The table lists the calculated maximum gap near the Fermi level and maximum atomic spin moment of 6 point defects in crystals that contain oxygen, obtained with optB88-vdW in SIESTA. The structures had been relaxed with PBEsol before these calculations.

```
crystal     crystal structure                                      defect  max. gap near the Fermi level (eV)  max. spin moment of an atom (μB)
Y2Si2O7                  C2/m                  In-doped, cell of 33 atoms                                4.45                              0.36
La3YO6                     Pm                                     16.7% F                                3.43                              0.42
Ba2Hf7O16                 R-3  Hf vacancy (6-fold site), cell of 24 atoms                                4.43                              0.51
Ba3ZrTi2O9               Cmm2                   N-doped, cell of 30 atoms                                1.14                              0.63
YScTa2O8                   P2                  Mo-doped, cell of 24 atoms                                2.42                              0.72
WMoO6                    P4mm                Mo vacancy, cell of 31 atoms                                0.64                              2.08
```

The Mo vacancy in WMoO6 has the largest maximum atomic spin moment in the table (2.08 μB), and In-doped Y2Si2O7 has the smallest maximum atomic spin moment (0.36 μB). The crystals with a larger maximum atomic spin moment mostly have a smaller maximum gap near the Fermi level.

Against this tendency, the Hf vacancy in Ba2Hf7O16 has a larger maximum atomic spin moment than La3YO6 with 16.7% F (0.51 μB and 0.42 μB) and still a larger maximum gap near the Fermi level (4.43 eV and 3.43 eV). The mean maximum atomic spin moment is 0.50 μB for the 3 crystals that contain yttrium and 1.07 μB for the others.